**Calculated minimum optical phonon frequency, mean nearest-neighbour distance, maximum zone-centre phonon frequency without LO shift and formation energy of crystals that contain gold**

For 8 crystals that contain gold, the minimum optical phonon frequency, mean nearest-neighbour distance, maximum zone-centre phonon frequency without LO shift and formation energy were calculated with PET-OMat-S in UPET and are given below.

| crystal | structure | min. optical phonon at Γ (cm⁻¹) | mean nearest-neighbour distance (Å) | max. phonon at Γ, no LO shift (cm⁻¹) | formation energy (eV/atom) |
|---|---|---|---|---|---|
| Au3Se2 | P-42_1m | -30.7 | 2.63 | 168.46 | 0.123 |
| In2Ag2Au3Bi3 | C2/m | -25.3 | 2.87 | 148.08 | 0.012 |
| In2Au2Bi | P3m1 | 15.1 | 2.87 | 126.61 | -0.125 |
| Sm2AgAuSb4 | P-4m2 | 41.8 | 3.03 | 145.97 | -0.682 |
| Au7Pt | Fm-3m | 52.0 | 2.92 | 148.03 | -0.007 |
| LiZnAuSn | F-43m | 80.4 | 2.87 | 246.23 | -0.249 |
| CoCuAu2 | C2/m | 82.5 | 2.69 | 217.18 | 0.202 |
| CoCuAuSn | P3m1 | 98.1 | 2.53 | 241.97 | 0.146 |

The formation energy ranges from -0.682 eV/atom for Sm2AgAuSb4 to 0.202 eV/atom for CoCuAu2. A larger mean nearest-neighbour distance mostly goes with a lower formation energy. Compare Au7Pt and LiZnAuSn: mean nearest-neighbour distance 2.92 Å and 2.87 Å, formation energy -0.007 eV/atom and -0.249 eV/atom. Despite the larger mean nearest-neighbour distance, Au7Pt has the higher formation energy. Phonon frequencies listed as negative are imaginary. Where they occur, the structure is not stable as given. Not all of these crystals are necessarily accessible in practice. Some have so far only been computed.